For 9 crystals of four elements, the band gap and effective electron mass have been calculated with LDA, using SIESTA 5.4.2. The results are collected in the table below. The geometries were not relaxed in the present calculations. They had been relaxed earlier with PBE. The column for mean atomic mass requires no calculation, since it is determined by the formula.

```
crystal             band gap (eV)  electron mass (mₑ)  mean atomic mass (u)
KScTi2O6 (Amm2)               2.4               5.438                 27.58
LiYZr2O6 (Amm2)               3.3               0.546                 37.43
SrCaZr2O6 (P4/mmm)            3.1               0.488                 40.61
HfGe2SnO8 (I-4m2)             1.8               0.276                 47.54
NaInGeS4 (P6_3)               0.8               0.181                 48.38
AlGa7As5P3 (Cm)               0.7               0.046                 61.41
Al5GaSb2As4 (P1)              0.8               0.075                 62.32
ScAlGa2As4 (Pc)               0.6               0.061                 63.88
Mg2Cd3Te4S (Cm)               1.0               0.103                 92.83
```

Crystals with a larger band gap tend to have a larger effective electron mass as well, although the relation is not strict. LiYZr2O6 and KScTi2O6 form an exception: the larger band gap belongs to LiYZr2O6 (3.3 eV, compared with 2.4 eV), whereas its effective electron mass (0.546 mₑ) is smaller than that of KScTi2O6 (5.438 mₑ).

As a rule, LDA yields band gaps that are smaller than measured ones.